Values of maximum gap near the Fermi level and maximum atomic spin moment for 15 point defects in crystals that contain silicon are given below. They were calculated with VASP 6.6.1 at the PBE0 level. Relaxation of the structures was done earlier with PBEsol, not with the method used here.

| crystal | crystal structure | defect | max. gap near the Fermi level (eV) | max. spin moment of an atom (μB) |
|---|---|---|---|---|
| Zr2SiGeO8 | I-4 | Zr vacancy (site 2 of 2), cell of 23 atoms | 2.6 | 0.686 |
| TiSi5N8 | Pm | S-doped, cell of 28 atoms | 2.7 | 0.633 |
| TiSiO4 | P321 | 12.5% N | 3.4 | 0.622 |
| Y2Si2O7 | C2/m | 25% Al | 5.4 | 0.556 |
| Si2GeN4 | Imma | Ge vacancy, cell of 27 atoms | 0.4 | 0.485 |
| TiSi3C4 | Pmm2 | Si vacancy (site 2 of 2), cell of 31 atoms | 1.9 | 0.384 |
| SiC | wurtzite | 25% Sb, −0.75% biaxial strain in the (0001) plane | 1.5 | 0.354 |
| Mg2SiSnN4 | I-4 | Mg vacancy (site 1 of 2), cell of 31 atoms | 1.4 | 0.352 |
| MgSiN2 | I-42d | Mg vacancy, cell of 31 atoms | 2.4 | 0.342 |
| SiO2 | P3_121 | 16.7% Sb | 2.6 | 0.240 |
| Mg2SiO4 | spinel | Ga-doped, cell of 28 atoms | 5.6 | 0.202 |
| HfSiO4 | F-43m | Al-doped, cell of 24 atoms | 5.9 | 0.159 |
| Si3N4 | P6_3/m | N vacancy (site 1 of 2), cell of 41 atoms | 3.2 | 0.111 |
| ZrSiC2 | P6_3mc | Lu-doped, +1% biaxial strain in the (0001) plane, cell of 32 atoms | 1.5 | 0.101 |
| SiPbC2 | P3m1 | Si vacancy (site 2 of 3), cell of 35 atoms | 0.4 | 0.006 |

Knowing the maximum gap near the Fermi level of a crystal here says little about its maximum atomic spin moment. Splitting the table, the 6 crystals that contain oxygen average 4.2 eV in maximum gap near the Fermi level. The others average 1.7 eV.